A table of Young's modulus and mean nearest-neighbour distance for crystals that contain titanium

The values in the following table, the Young's modulus and mean nearest-neighbour distance of 11 crystals that contain titanium, were obtained from PET-OMat-S calculations in UPET.

| crystal | structure | Young's modulus (GPa) | mean nearest-neighbour distance (Å) |
|---|---|---|---|
| Ti2TaN3 | R32 | 469 | 2.1748 |
| Ti3CN2 | C2/m | 433 | 2.1272 |
| Hf3Ti2CrN6 | Pm | 340 | 2.1516 |
| Hf2TiVN4 | I4/mmm | 332 | 2.1853 |
| Ti2CoNiSi2 | Pmn2_1 | 233 | 2.3917 |
| Sr2TiCrO6 | P4/mmm | 232 | 2.1116 |
| Hf2TiSi6 | C222 | 202 | 2.6065 |
| TiNb2Al8 | C2/m | 197 | 2.7217 |
| TiCoNiSi2 | I-4m2 | 177 | 2.3540 |
| Ti2NiWSi4 | Pm | 159 | 2.4186 |
| TiAl2Ag | I-4m2 | 100 | 2.7859 |

On the whole, the Young's modulus is lower where the mean nearest-neighbour distance is larger, although the rule is not strict. Ti2TaN3 and Sr2TiCrO6 provide a counterexample. The mean nearest-neighbour distance of Ti2TaN3 is larger (2.1748 Å against 2.1116 Å), but the Young's modulus of Ti2TaN3 is higher (469 GPa against 232 GPa). The mean nearest-neighbour distance ranges from 2.1116 Å for Sr2TiCrO6 up to 2.7859 Å for TiAl2Ag.